## Comparison of films with (110) faces by electron affinity, minimum direct gap and ionisation energy

Calculated values of electron affinity, minimum direct gap and ionisation energy for 16 films with (110) faces are collected in the table. All calculations used WC and were run in SIESTA.

\begin{tabular}{lrrrrr}
\hline
crystal & crystal structure & film & electron affinity (eV) & minimum direct gap (eV) & ionisation energy (eV) \\
\hline
TlCuSe2(110) & I-42d & 8.3 Å & 4.8 & 0.24 & 5.08 \\
InBi(110) & zinc blende & 9.7 Å & 3.8 & 0.25 & 4.00 \\
Sn(110) & diamond & 9.4 Å, H-capped & 4.0 & 0.48 & 4.50 \\
BaPbTe2(110) & – & 10 Å, Pb at the surface & 4.5 & 0.92 & 5.34 \\
SiGe(110) & zinc blende & 11.9 Å, H-capped & 3.5 & 0.99 & 4.46 \\
GaCuSe2(110) & I-42d & 9.9 Å & 4.1 & 1.14 & 5.21 \\
SnS(110) & Pnma & 5.6 Å & 4.2 & 1.15 & 5.03 \\
GaAs(110) & zinc blende & 8.0 Å & 3.9 & 1.34 & 4.90 \\
CuInS2(110) & I-42d & 3.9 Å & 4.1 & 1.34 & 5.39 \\
CdS(110) & zinc blende & 16.5 Å & 4.4 & 1.52 & 5.93 \\
BaTe(110) & – & 10 Å, Ba at the surface & 1.7 & 2.25 & 3.72 \\
Sr2SnO4(110) & Cmce & 7.8 Å & 2.5 & 2.47 & 4.87 \\
NbBO4(110) & I4\_1/amd & 6.5 Å & 5.1 & 2.72 & 7.72 \\
CdCN2(110) & I-42d & 6.9 Å & 3.4 & 3.06 & 6.04 \\
ZnF2(110) & rutile & 13.3 Å & 5.0 & 3.41 & 8.43 \\
K2IBr(110) & P4/mmm & 11.9 Å & 1.4 & 3.62 & 5.02 \\
\hline
\end{tabular}

Ordered by ionisation energy, the crystals fall roughly into the same order of electron affinity. Compared with SnS(110), CdCN2(110) has a higher ionisation energy (6.04 eV against 5.03 eV) but a smaller electron affinity (3.4 eV against 4.2 eV), contrary to the trend. The ionisation energy is 5.03 eV for SnS(110) and 5.02 eV for K2IBr(110), nearly equal, whereas the electron affinity is clearly different at 4.2 eV and 1.4 eV respectively. No crystal in the table exceeds NbBO4(110) in electron affinity, at 5.1 eV, and none falls below K2IBr(110), at 1.4 eV.